## Table of lattice parameter b and density for crystals of space group Amm2 that contain tellurium

For 7 crystals of space group Amm2 that contain tellurium, the table gives the lattice parameter b and density calculated with r2SCAN in GPAW.

```
crystal      b (Å)  density (g/cm³)
Li6SbPTe8   12.005              4.3
K6SbPTe8    11.919              3.8
Rb6SbPTe8   11.765              4.1
Na6SbPTe8   11.246              4.3
MgZn3Te4     8.758              5.1
ZnCd3TeSe3   8.622              5.6
Zn4TeS3      7.878              4.7
```

The table shows a tendency for a higher density to go along with a smaller lattice parameter b. Li6SbPTe8 and Rb6SbPTe8 go against this tendency. The density of Li6SbPTe8 is higher (4.3 g/cm³ against 4.1 g/cm³), but its lattice parameter b is larger (12.005 Å against 11.765 Å). Of the crystals in the table, 3 contain zinc. Their mean lattice parameter b is 8.419 Å, while the remaining ones average 11.734 Å.